Fermi velocity and density of states near the Fermi level for a set of crystals of two elements

The table below gives the calculated Fermi velocity and density of states near the Fermi level of 10 crystals of two elements, obtained with PBE in PySCF. The crystal structures had been relaxed beforehand with r2SCAN. The mean atomic mass column is derived from the formula and is not a result of the runs.

```
crystal             mean Fermi velocity (×10⁵ m/s)  DOS within 0.2 eV of the Fermi level (states/eV per atom)  mean atomic mass (u)
TiSb (rock salt)                               3.5                                                      1.054                    85
HfW (CsCl type)                                5.0                                                      1.557                   181
HfRu3 (Cu3Au type)                             4.6                                                      1.105                   120
HfRh3 (Cu3Au type)                             4.3                                                      0.880                   122
CdTe (rock salt)                               5.5                                                      0.435                   120
HfIr3 (Cu3Au type)                             5.0                                                      0.686                   189
HfW (R-3m)                                     4.6                                                      1.306                   181
Pt3Sn (Cu3Au type)                             3.1                                                      0.309                   176
AgMo (Cmmm)                                    5.9                                                      0.657                   102
TiSb (P6_3/mmc)                                2.1                                                      1.375                    85
```

Of these crystals, HfW (CsCl type) has the highest density of states near the Fermi level, at 1.557 states/eV per atom, whilst Pt3Sn has the lowest density of states near the Fermi level, at 0.309 states/eV per atom. We see no obvious link between Fermi velocity and density of states near the Fermi level in this set.